Maximum instantaneous d-shell moment, maximum lasting d-shell moment and Sommerfeld coefficient for a set of crystals of four elements

We used w2dynamics with PBEsol+DMFT to calculate the maximum instantaneous d-shell moment, maximum lasting d-shell moment and Sommerfeld coefficient of 10 crystals of four elements. The table shows the values. The crystal structures had been relaxed beforehand with PBEsol. DMFT describes the paramagnet at 600 K. Unlike the other columns, the mean atomic mass comes from the formula, not from the calculations.

```
crystal      structure  max. instantaneous moment of a d shell (μB)  max. lasting moment of a d shell (μB)  Sommerfeld coefficient γ (mJ/(K²·mol of atoms))  mean atomic mass (u)
V4Fe7RhSi4       P-43m                                         1.78                                    0.7                                             6.47                 50.62
Zr2HfVS8          C222                                         1.94                                    1.1                                             3.11                 55.70
ZrCrMoN3          Imm2                                         2.01                                    0.6                                             2.01                 46.87
TiTaNbN3          Amm2                                         1.57                                    0.1                                             1.49                 60.62
Nb3VCN3           P3m1                                         1.73                                    0.2                                             1.28                 47.96
Zr3Al3Ag2Pd      P-62m                                         0.78                                    0.0                                             1.19                 75.20
ZrWMoN3           Imm2                                         1.69                                    0.2                                             1.17                 68.84
TiTaWC3           Imm2                                         1.51                                    0.1                                             0.81                 74.78
TiTaSiC3          Imm2                                         1.50                                    0.1                                             0.64                 48.82
TaNbVN3           Amm2                                         1.67                                    0.1                                             0.18                 61.14
```

At 6.47 mJ/(K²·mol of atoms), the Sommerfeld coefficient of V4Fe7RhSi4 is the largest in the set. The Sommerfeld coefficient of TaNbVN3 is the smallest, at 0.18 mJ/(K²·mol of atoms). In general, a larger maximum lasting d-shell moment goes with a larger Sommerfeld coefficient, with some exceptions.

ZrWMoN3 and TiTaNbN3 go against this tendency. The maximum lasting d-shell moment of ZrWMoN3 is larger (0.2 μB against 0.1 μB), yet its Sommerfeld coefficient is smaller (1.17 mJ/(K²·mol of atoms) against 1.49 mJ/(K²·mol of atoms)). A second deviation occurs for TiTaSiC3 and Zr3Al3Ag2Pd. Although the maximum lasting d-shell moment of TiTaSiC3 is larger (0.1 μB against 0.0 μB), its Sommerfeld coefficient is smaller (0.64 mJ/(K²·mol of atoms) against 1.19 mJ/(K²·mol of atoms)). Averaged over the 4 crystals that contain tantalum, the Sommerfeld coefficient is 0.78 mJ/(K²·mol of atoms). The other crystals average 2.54 mJ/(K²·mol of atoms).